Each row is one of 12 crystals that contain vanadium. The columns give the mean nearest-neighbour distance, density and formation energy. These are calculated values, obtained with r2SCAN in the unnamed code.

| crystal | mean nearest-neighbour distance (Å) | density (g/cm³) | formation energy (eV/atom) |
|---|---|---|---|
| HfVSn2O8 (Immm) | 1.993 | 7.1 | -2.4865 |
| TiVMo2N4 (P3m1) | 2.114 | 7.5 | -0.9698 |
| TaNbVC2 (R3m) | 2.142 | 9.7 | -0.6354 |
| HfVWC3 (P3m1) | 2.163 | 11.8 | -0.4971 |
| VCo2Si6 (P-3m1) | 2.294 | 4.6 | -0.2872 |
| VCrAs2 (Pmc2_1) | 2.396 | 7.2 | -0.3032 |
| V3Pt (Pm-3n) | 2.462 | 10.6 | -0.4865 |
| V4Fe4Bi3As (P-43m) | 2.474 | 9.7 | 0.2032 |
| V2In (I4/mmm) | 2.625 | 7.6 | -0.0161 |
| ZrTaV4 (I2_12_12_1) | 2.633 | 8.4 | -0.0078 |
| V2Sn (I4/mmm) | 2.639 | 7.8 | -0.0890 |
| VRh3 (P6_3/mmc) | 2.640 | 11.1 | -0.4246 |

Sorting by formation energy roughly sorts by mean nearest-neighbour distance too. Crystals with a higher formation energy mostly have a larger mean nearest-neighbour distance. Compare V4Fe4Bi3As and VRh3. V4Fe4Bi3As has the higher formation energy, 0.2032 eV/atom against -0.4246 eV/atom. But its mean nearest-neighbour distance is smaller, 2.474 Å against 2.640 Å. VCo2Si6 and V3Pt also break the trend. Formation energy: -0.2872 eV/atom for VCo2Si6, -0.4865 eV/atom for V3Pt. Mean nearest-neighbour distance: 2.294 Å for VCo2Si6, 2.462 Å for V3Pt. So VCo2Si6 has the higher formation energy but the smaller mean nearest-neighbour distance. The mean nearest-neighbour distance is largest for VRh3 and smallest for HfVSn2O8. The values are 2.640 Å and 1.993 Å. Some of these crystals exist only on paper. The calculations do not show which ones can be made.